Effective hole mass, volume per atom and band gap for crystals of three elements

Listed here are 13 crystals of three elements with their effective hole mass, volume per atom and band gap. I obtained every value from r2SCAN calculations run in VASP.

```
crystal,hole mass (mₑ),volume per atom (Å³),band gap (eV)
SrPbO3 (I4/mcm),0.60,14.86,0.382
CaInBr3 (Pnma),1.15,33.74,2.842
TiRuO3 (R3c),1.10,10.27,0.636
Mg2Sb2O7 (C2/m),4.22,13.61,2.914
ScGa5N6 (R3),0.57,11.91,2.592
Sr2SiO4 (I4/mmm),1.12,12.05,4.681
Tl3AsS3 (R3m),0.89,27.58,1.316
LiCO2 (P2_1/c),1.77,9.24,3.708
CsYSe2 (R-3m),0.49,32.64,2.232
LiAsSe2 (C2/m),0.35,22.39,0.490
Ge4Te3Se (Cm),0.15,26.96,0.452
Al7Sb3P4 (R3m),0.31,24.11,0.473
Si3SnO8 (Immm),1.35,8.88,4.525
```

As a rule, a larger band gap goes with a larger effective hole mass in this table, with some exceptions. ScGa5N6 goes against this. Its band gap is larger than that of TiRuO3 (2.592 eV against 0.636 eV), yet its effective hole mass is smaller (0.57 mₑ against 1.10 mₑ). I find the largest value of band gap for Sr2SiO4, 4.681 eV, and the smallest for SrPbO3, 0.382 eV.